## Calculated formation energy, mean nearest-neighbour distance and density of crystals of three elements

The table holds calculated formation energy, mean nearest-neighbour distance and density for 7 crystals of three elements. The method was PET-OMat-S, and the program was UPET. The mean atomic mass was worked out from the formula. It is not a result of the calculations.

| crystal | formation energy (eV/atom) | mean nearest-neighbour distance (Å) | mean atomic mass (u) | density (g/cm³) |
|---|---|---|---|---|
| Zn5SeS4 (I-4m2) | -0.79 | 2.38 | 53.4 | 4.3 |
| CaCuAs (P6_3/mmc) | -0.81 | 2.66 | 59.5 | 4.9 |
| HfMn6Ge6 (P6/mmm) | -0.31 | 2.54 | 72.6 | 8.5 |
| ZrCuGe2 (P4/nmm) | -0.49 | 2.62 | 75.0 | 7.4 |
| Cu2AgIr (P2/m) | 0.22 | 2.67 | 106.8 | 12.6 |
| K2PtI6 (Fm-3m) | -0.89 | 3.00 | 115.0 | 4.6 |
| BaAlPt (P-6m2) | -0.73 | 2.87 | 119.8 | 7.2 |

The mean atomic mass and the mean nearest-neighbour distance mostly rise together. A crystal with a higher mean atomic mass usually has a larger mean nearest-neighbour distance. HfMn6Ge6 has a higher mean atomic mass than CaCuAs (72.6 u against 59.5 u). Yet its mean nearest-neighbour distance is smaller: 2.54 Å against 2.66 Å. Of all the crystals, K2PtI6 has the largest mean nearest-neighbour distance. It is 3.00 Å. At the other end stands Zn5SeS4, with 2.38 Å.